Below are 12 crystals that contain oxygen with their volume per atom and Young's modulus. All values were calculated with SevenNet-0+D3(BJ) using SevenNet.

```
crystal,volume per atom (Å³),Young's modulus (GPa)
YAlO3 (cubic perovskite),10.055,290.59
HfTi2SiO8 (C2/m),10.251,277.39
Ba3ZrSn2O9 (P-3m1),14.651,216.69
Ca2HfSnO6 (C2/m),12.771,195.77
AlGaIn2O6 (R3),11.034,190.12
Y2ScAlO6 (C2/m),11.369,179.51
Y2GaInO6 (P-6m2),13.516,150.85
MgZnIn4O8 (F-43m),13.009,130.10
LiInO2 (P4/nmm),11.731,96.89
LiInO2 (P4_12_12),13.544,58.83
Y2Cu3BiO6 (C2/m),15.964,56.56
Si2GeSnO8 (C2),14.793,44.14
```

Of all the entries, Y2Cu3BiO6 has the largest volume per atom, at 15.964 Å³. The smallest volume per atom, 10.055 Å³, is found for YAlO3. Where the Young's modulus is higher, the volume per atom is mostly smaller.

Compare Ba3ZrSn2O9 with LiInO2 (P4/nmm): the Young's modulus is 216.69 GPa against 96.89 GPa, so higher for Ba3ZrSn2O9, while the volume per atom of Ba3ZrSn2O9 is larger, 14.651 Å³ against 11.731 Å³. Averaged over the 3 crystals that contain aluminium, the volume per atom is 10.819 Å³. The remaining crystals average 13.359 Å³.